Using GPAW with PBEsol, I calculated the density and volume per atom of 9 crystals of space group P3m1 that contain lead, and these are the values. The mean atomic mass is not a calculated result but follows from the formula. Some of these crystals exist only on paper, and calculations like these do not tell whether all of them can be made.

```json
[
  {"crystal": "Ge3Sn5Pb4", "density (g/cm³)": 6.8, "mean atomic mass (u)": 136.69, "volume per atom (Å³)": 33.416},
  {"crystal": "Pb4TeSeS2", "density (g/cm³)": 6.4, "mean atomic mass (u)": 137.44, "volume per atom (Å³)": 35.516},
  {"crystal": "SiGe2Pb", "density (g/cm³)": 6.1, "mean atomic mass (u)": 95.14, "volume per atom (Å³)": 25.916},
  {"crystal": "SiPbP2", "density (g/cm³)": 4.7, "mean atomic mass (u)": 74.31, "volume per atom (Å³)": 26.142},
  {"crystal": "Ge11Pb5", "density (g/cm³)": 6.8, "mean atomic mass (u)": 114.68, "volume per atom (Å³)": 27.975},
  {"crystal": "CdSnPbTe3", "density (g/cm³)": 7.5, "mean atomic mass (u)": 136.85, "volume per atom (Å³)": 30.221},
  {"crystal": "CdPbTe2", "density (g/cm³)": 6.1, "mean atomic mass (u)": 143.70, "volume per atom (Å³)": 39.152},
  {"crystal": "Si7Pb5", "density (g/cm³)": 6.3, "mean atomic mass (u)": 102.72, "volume per atom (Å³)": 27.241},
  {"crystal": "BeSnPbSe3", "density (g/cm³)": 6.4, "mean atomic mass (u)": 95.31, "volume per atom (Å³)": 24.730}
]
```

Broadly, the volume per atom rises with the mean atomic mass across the table, though not in every case. One exception is BeSnPbSe3: its mean atomic mass is higher than that of SiPbP2 (95.31 u against 74.31 u), yet its volume per atom is smaller (24.730 Å³ against 26.142 Å³). At the top of the range in volume per atom is CdPbTe2 with 39.152 Å³, at the bottom BeSnPbSe3 with 24.730 Å³. For the 3 crystals that contain tellurium, the volume per atom averages 34.963 Å³, while the others average 27.570 Å³.